Calculated volume per atom, maximum zone-centre phonon frequency without LO shift and Young's modulus of crystals that contain yttrium

We calculated the volume per atom, maximum zone-centre phonon frequency without LO shift and Young's modulus of 14 crystals that contain yttrium using PET-MAD-S 1.6 as implemented in UPET 0.3.1. The table below collects the values.

| crystal | structure | volume per atom (Å³) | max. phonon at Γ, no LO shift (cm⁻¹) | Young's modulus (GPa) |
|---|---|---|---|---|
| BaYSe2F | P4/mmm | 27.36 | 419 | 81.55 |
| YAg2Te2F | Cmmm | 26.25 | 457 | 53.77 |
| Y3CuN | Pm-3m | 21.25 | 403 | 128.17 |
| Y2GaBAs4 | Pm | 22.42 | 617 | 103.07 |
| Y2TlCuS4 | Cmcm | 23.04 | 328 | 82.04 |
| YAlGa2N4 | Cm | 12.73 | 744 | 163.63 |
| Y3Si2F | P-4m2 | 23.65 | 337 | 41.47 |
| YNbSi2 | Pmn2_1 | 18.05 | 388 | 192.21 |
| YSc2GaN4 | C2/m | 11.79 | 642 | 282.53 |
| Y3CdN | Pm-3m | 22.22 | 380 | 146.70 |
| YScAl2N4 | Pm | 13.31 | 735 | 150.99 |
| YSc2Al2N5 | R-3m | 10.70 | 737 | 340.92 |
| YMg2 | P6/mmm | 26.47 | 246 | 55.84 |
| YSc2P3 | P4/mmm | 20.30 | 349 | 164.89 |

At one end of the range was YSc2Al2N5, with a Young's modulus of 340.92 GPa. At the other was Y3Si2F, with 41.47 GPa. The Young's modulus and the volume per atom tended to move in opposite directions in this table. The tendency did not hold for BaYSe2F and Y3Si2F. Although BaYSe2F had the higher Young's modulus, 81.55 GPa against 41.47 GPa, its volume per atom was larger (27.36 Å³ against 23.65 Å³). YAlGa2N4 and YSc2P3 had nearly the same Young's modulus, 163.63 GPa and 164.89 GPa, but clearly different volumes per atom: 12.73 Å³ and 20.30 Å³.